Boron-doped crystals that contain nitrogen: change in volume per atom, distance to the site's neighbours and substitution energy

This table holds calculated values of the change in volume per atom, distance to the site's neighbours and substitution energy for 12 boron-doped crystals that contain nitrogen, obtained with SevenNet-0 in SevenNet.

```
crystal    crystal structure                     defect  change in volume (%)  mean distance to neighbours (Å)  substitution energy (eV)
Ta6C2N                  P312  B-doped, cell of 27 atoms                 0.800                            2.253                     0.302
Zr3CN2                  C2/m  B-doped, cell of 24 atoms                 0.846                            2.352                     0.650
Ti4CN3                  R-3m  B-doped, cell of 32 atoms                 0.331                            2.148                     0.971
Hf2CN                   R-3m  B-doped, cell of 28 atoms                 0.904                            2.327                     0.976
ZrHf3C3N                 R3m  B-doped, cell of 32 atoms                 0.666                            2.360                     1.137
ZrHf3N4               P4/mmm  B-doped, cell of 32 atoms                 1.401                            2.290                     1.605
Zr2Hf2CN3                R3m  B-doped, cell of 32 atoms                 1.145                            2.343                     1.966
Si3N4                 P6_3/m  B-doped, cell of 28 atoms                -2.845                            1.616                     2.269
Zr3HfN4                P-6m2  B-doped, cell of 32 atoms                 1.125                            2.335                     2.376
Si2N2O                Cmc2_1  B-doped, cell of 30 atoms                -2.406                            1.570                     2.399
Hf5C2N3                 R-3m  B-doped, cell of 30 atoms                 1.173                            2.353                     2.742
Ge2SiN4                  R3m  B-doped, cell of 28 atoms                -1.287                            1.770                     3.234
```

Across the table, the substitution energy gives no clear indication of the distance to the site's neighbours. The 3 crystals that contain silicon have a mean substitution energy of 2.634 eV, the others a mean of 1.414 eV. The defects are neutral, and their energies refer to atoms exchanged with the pure elements.